Below, the Young's modulus and formation energy of 8 crystals that contain oxygen are shown. These values were obtained from SevenNet-l3i5 calculations in SevenNet.

```json
[
  {"crystal": "NaLiTa2O6", "structure": "Cmmm", "Young's modulus (GPa)": 241.59, "formation energy (eV/atom)": -2.631},
  {"crystal": "YGaO3", "structure": "P6_3cm", "Young's modulus (GPa)": 180.68, "formation energy (eV/atom)": -2.715},
  {"crystal": "Sr2TiPbO6", "structure": "Fm-3m", "Young's modulus (GPa)": 166.33, "formation energy (eV/atom)": -2.370},
  {"crystal": "ScHfTiCuO6", "structure": "R3", "Young's modulus (GPa)": 134.91, "formation energy (eV/atom)": -2.816},
  {"crystal": "CaCdSi2O6", "structure": "C2/c", "Young's modulus (GPa)": 83.14, "formation energy (eV/atom)": -2.543},
  {"crystal": "Na4SiGeO6", "structure": "Cm", "Young's modulus (GPa)": 76.51, "formation energy (eV/atom)": -2.077},
  {"crystal": "Mg2Hg3O5", "structure": "Imm2", "Young's modulus (GPa)": 55.67, "formation energy (eV/atom)": -1.119},
  {"crystal": "NaReO4", "structure": "I4_1/a", "Young's modulus (GPa)": 26.21, "formation energy (eV/atom)": -1.808}
]
```

The formation energy and the Young's modulus tend to move in opposite directions. A higher formation energy is mostly found with a lower Young's modulus. NaLiTa2O6 is an exception. Its formation energy is higher than that of ScHfTiCuO6 (-2.631 eV/atom against -2.816 eV/atom). Yet its Young's modulus, 241.59 GPa, is higher than that of ScHfTiCuO6, 134.91 GPa. At the top of the range in formation energy stands Mg2Hg3O5, with -1.119 eV/atom. At the bottom stands ScHfTiCuO6, with -2.816 eV/atom.